Below, 10 sheets that contain bismuth are listed together with their interlayer binding energy, mean nearest-neighbour distance, band gap and layer spacing. All values were computed in GPAW with PBE+D3(BJ).

\begin{tabular}{lrrrrr}
\hline
crystal & form & binding energy of the two layers (J/m²) & mean nearest-neighbour distance (Å) & band gap (eV) & layer spacing (Å) \\
\hline
InBiPBr & turned 180°, Bi over In & 0.46 & 2.84 & 0.0 & 7.99 \\
BiSbSe3 & parallel, Se over a deeper Se & 0.40 & 2.86 & 0.4 & 9.48 \\
BiAsTeSe2 & parallel, Te over Se & 0.26 & 2.83 & 0.4 & 10.46 \\
BiSbTe2S & turned 180°, Te over S & 0.41 & 2.96 & 0.5 & 9.88 \\
Bi2Se3 & turned 180°, Se over Bi & 0.38 & 2.90 & 0.5 & 9.66 \\
Bi2Te2S & parallel, Te over S & 0.42 & 3.01 & 0.6 & 9.81 \\
BiSbTeSe2 & parallel, Se over Te & 0.42 & 2.90 & 0.6 & 9.64 \\
Bi2Se2S & turned 180°, Se over Bi & 0.37 & 2.87 & 0.6 & 9.54 \\
Bi2Te3 & turned 180°, Te over a deeper Te & 0.41 & 3.09 & 0.6 & 10.36 \\
Bi2TeSe2 & turned 180°, Se over Bi & 0.38 & 2.94 & 0.8 & 9.87 \\
\hline
\end{tabular}

No crystal in the table exceeds the mean nearest-neighbour distance of Bi2Te3 (3.09 Å), and none falls below that of BiAsTeSe2 (2.83 Å). Band gap and mean nearest-neighbour distance are positively correlated in this set: crystals whose band gap is larger mostly have a larger mean nearest-neighbour distance. Compared with BiSbTe2S, Bi2Se2S combines a larger band gap (0.6 eV versus 0.5 eV) with a smaller mean nearest-neighbour distance (2.87 Å versus 2.96 Å), contrary to the tendency stated above.